## Longitudinal speed of sound, Poisson's ratio and volume per atom in crystals that contain tin, calculated values

Calculated data: longitudinal speed of sound, Poisson's ratio and volume per atom of 7 crystals that contain tin. Method: PET-MAD-S 1.6. Program: UPET. Mean atomic mass does not depend on the calculations. The formula fixes it.

```
crystal              longitudinal speed of sound (km/s)  mean atomic mass (u)  Poisson's ratio  volume per atom (Å³)
Si4GeSnN8 (Pm)                                     8.62                 29.70            0.337                11.703
Ag6SnBi (Pmm2)                                     3.20                121.86            0.410                19.719
Sn3TeSe2 (C2/c)                                    3.42                106.95            0.275                29.190
ZnCdSn6Te8 (I4/mmm)                                3.25                119.43            0.274                30.854
Ge4SnPb3 (Amm2)                                    3.25                128.85            0.321                31.440
Mg3Sn (P6_3/mmc)                                   4.41                 47.91            0.341                22.273
Cu3AuPd2Sn6 (R3)                                   3.63                109.39            0.372                19.933
```

Poisson's ratio ranges from 0.274 for ZnCdSn6Te8 to 0.410 for Ag6SnBi. A larger volume per atom mostly goes with a lower Poisson's ratio in this table. An example that breaks the trend is Cu3AuPd2Sn6, whose volume per atom of 19.933 Å³ is larger than the 11.703 Å³ of Si4GeSnN8, but whose Poisson's ratio of 0.372 is higher than the 0.337 of Si4GeSnN8.